Computed distance to the site's neighbours, change in volume per atom and substitution energy for point defects in crystals that contain silver

This entry gives the calculated distance to the site's neighbours, change in volume per atom and substitution energy for 13 point defects in crystals that contain silver, obtained with PBEsol in the unnamed code.

```
crystal      crystal structure                      defect  mean distance to neighbours (Å)  change in volume (%)  substitution energy (eV)
Al7AgPt5Ru2                 Cm  Si-doped, cell of 45 atoms                             2.81                  -0.4                     -0.07
Ag                    P6_3/mmc  Cu-doped, cell of 36 atoms                             2.82                  -0.8                      0.37
La3Ag4Sn4                 Immm  Sr-doped, cell of 33 atoms                             3.33                   0.4                      0.58
TiAg                    P4/nmm   V-doped, cell of 32 atoms                             2.82                  -0.7                      0.68
In2Ag3BiO6                C2/m  Sn-doped, cell of 36 atoms                             2.11                   0.6                      0.83
AgInTe2                  I-42d   P-doped, cell of 32 atoms                             2.46                  -2.4                      0.87
InAg2BiS4               Pmn2_1  Sn-doped, cell of 32 atoms                             2.54                  -0.5                      0.88
FeAg3C6N6                P-31m   B-doped, cell of 32 atoms                             1.29                   1.1                      0.91
Ga2Ag2Te3S                  C2  As-doped, cell of 32 atoms                             2.49                  -1.6                      0.91
AgCl                 rock salt  Au-doped, cell of 32 atoms                             2.78                   1.2                      1.11
AgPdF6                     P-1   O-doped, cell of 48 atoms                             1.85                  -0.9                      1.92
MgInAg2F7                 Imma  Cd-doped, cell of 44 atoms                             2.24                  -0.8                      2.18
AlAgO2                    R-3m  Hg-doped, cell of 28 atoms                             2.24                   5.3                      8.98
```

In most pairs of crystals, the one with the higher substitution energy has the smaller distance to the site's neighbours. Au-doped AgCl runs against this trend. Its substitution energy is higher than that of Sn-doped In2Ag3BiO6 (1.11 eV against 0.83 eV), yet its distance to the site's neighbours is larger (2.78 Å against 2.11 Å). Of all entries, Sr-doped La3Ag4Sn4 has the largest distance to the site's neighbours (3.33 Å) and B-doped FeAg3C6N6 the smallest distance to the site's neighbours (1.29 Å). The defects considered are neutral. Their energies take the pure elements as the reservoir for exchanged atoms.